## Calculated mean nearest-neighbour distance, density of states near the Fermi level, surface energy and work function of films that contain silver

I computed the mean nearest-neighbour distance, density of states near the Fermi level, surface energy and work function of 8 films that contain silver at the r2SCAN level with VASP, and the table below summarizes the values.

```
crystal         crystal structure   film  mean nearest-neighbour distance (Å)  DOS within 0.2 eV of the Fermi level (states/eV per atom)  surface energy (J/m²)  work function (eV)
Ag2PdSn(100)                 Pmmn  4.7 Å                                2.713                                                       0.52                   0.82               4.278
Al3CuAg(11-20)               P3m1  6.3 Å                                2.533                                                       0.26                   0.94               4.581
AlAg4(10-11)                 R-3m  7.5 Å                                2.736                                                       0.23                   0.95               4.200
InAgSe2(11-20)               R-3m  5.9 Å                                2.652                                                       0.26                   0.64               4.678
YAg(110)                CsCl type  7.6 Å                                3.058                                                       0.88                   1.10               3.278
TiCu2AgW(110)                I4mm  7.7 Å                                2.588                                                       0.88                   1.84               4.133
Al3Cu2Ag(110)                P2/m  9.5 Å                                2.455                                                       0.23                   0.79               4.352
CaAg(100)                    Cmcm  8.2 Å                                2.948                                                       0.62                   0.73               2.851
```

Crystals with a larger work function tend to have a smaller mean nearest-neighbour distance, although the trend is not without exceptions. For Ag2PdSn(100) and TiCu2AgW(110), the trend is reversed: Ag2PdSn(100) has the larger work function of the two (4.278 eV and 4.133 eV), but the mean nearest-neighbour distance of Ag2PdSn(100) (2.713 Å) is larger than that of TiCu2AgW(110) (2.588 Å). Another exception concerns InAgSe2(11-20) and Al3Cu2Ag(110). Although the work function of InAgSe2(11-20) is larger (4.678 eV compared with 4.352 eV), its mean nearest-neighbour distance (2.652 Å) is larger than that of Al3Cu2Ag(110) (2.455 Å).